**Table: effective hole mass and band gap of crystals that contain lithium**

Below are the effective hole mass and band gap of 12 crystals that contain lithium. None of these values is measured: each was calculated with RPBE, using SIESTA. The geometries come from an earlier relaxation with PBEsol.

```
crystal           structure  hole mass (mₑ)  band gap (eV)
Li2MnF6            P4_2/mnm            6.05            2.4
NaLiTaNbO6               R3            2.80            3.2
LiCrO2                 C2/m            2.33            1.6
Li2NbBiO6                R3            2.29            1.6
Li2TaNbO6                R3            2.01            3.5
Li4ZrTiSi2O10          P4mm            1.61            3.3
Li2O           antifluorite            1.35            5.1
LiLaW2S8                I-4            1.31            0.9
LiLaW2Se8               I-4            1.02            0.4
Ba2LiScO4            P4/mmm            0.97            2.1
Na2LiS3                Amm2            0.92            0.6
Li2Se          antifluorite            0.60            3.2
```

The band gap ranges from 0.4 eV for LiLaW2Se8 to 5.1 eV for Li2O. The effective hole mass and the band gap do not appear to be related in any clear way for these crystals. The mean band gap is 2.9 eV among the 7 crystals that contain oxygen and 1.5 eV among the remainder. Bear in mind that these calculations say nothing about whether every crystal here can be synthesised. Some are known only as computed structures.